Calculated minimum optical phonon frequency, elastic constant C33 and elastic constant C44 across crystals of space group P3m1

The values of minimum optical phonon frequency, elastic constant C33 and elastic constant C44 in the table come from r2SCAN calculations in VASP 6.6.1 on 15 crystals of space group P3m1.

```
crystal    min. optical phonon at Γ (cm⁻¹)  C33 (GPa)  C44 (GPa)
MgHg2Te2S                             14.9      72.01      12.14
CdHg2Te2S                             15.0      73.63      11.95
AlGaBi2                               27.6      95.88      20.07
Cd2TeSe                               30.5      74.65      11.76
Ga2InAs3                              47.8     137.60      35.02
Al4SbAs2P                             48.7     156.20      33.36
GaB2SbAs2                             71.0     236.25      68.22
Al3As2P                               73.3     163.43      41.80
Al3AsPN                               86.4     233.96      45.06
Al3P2N                                99.9     252.53      49.81
HfWC                                 118.0     500.76     124.96
SrAlGeH                              121.1      71.70      41.95
YScAlN3                              147.2     450.45     127.27
MgGeN2                               165.0     293.20      60.76
AlBN2                                318.2     664.86     132.00
```

The minimum optical phonon frequency reaches its maximum for AlBN2 (318.2 cm⁻¹) and its minimum for MgHg2Te2S (14.9 cm⁻¹). Crystals with a higher elastic constant C44 mostly have a higher minimum optical phonon frequency as well. One exception involves GaB2SbAs2 and SrAlGeH. The elastic constant C44 of GaB2SbAs2 is higher (68.22 GPa against 41.95 GPa), but its minimum optical phonon frequency is lower (71.0 cm⁻¹ against 121.1 cm⁻¹).